Comparing crystals of four elements by mean nearest-neighbour distance and density

Using PET-OMat-S in UPET, we calculated the mean nearest-neighbour distance and density of 9 crystals of four elements, and the results are collected in the table below. The figure for mean atomic mass is no product of the calculations: the formula fixes it.

| crystal | mean nearest-neighbour distance (Å) | mean atomic mass (u) | density (g/cm³) |
|---|---|---|---|
| MgAlInO4 (R3m) | 1.9610 | 32.9 | 4.7 |
| TiTa2NbO8 (Immm) | 2.0307 | 52.6 | 7.4 |
| Zr2HfVO8 (Pmm2) | 2.0431 | 45.0 | 6.8 |
| Ba2LaTaO6 (R-3) | 2.2052 | 69.1 | 6.9 |
| NiPdSiGe (Pm) | 2.3840 | 66.5 | 7.7 |
| NiGeTeS (R3m) | 2.5425 | 72.7 | 6.4 |
| TiNb3Al2Ru6 (P-3m1) | 2.6751 | 82.2 | 9.1 |
| BaLa3P3S (P-6m2) | 2.9512 | 84.9 | 4.2 |
| SnPbTeS (P4/mmm) | 3.1066 | 121.4 | 6.6 |

As far as this table goes, the density and the mean atomic mass seem to be unrelated. No crystal in the table has a density above that of TiNb3Al2Ru6, which comes to 9.1 g/cm³, and none falls below that of BaLa3P3S, at 4.2 g/cm³.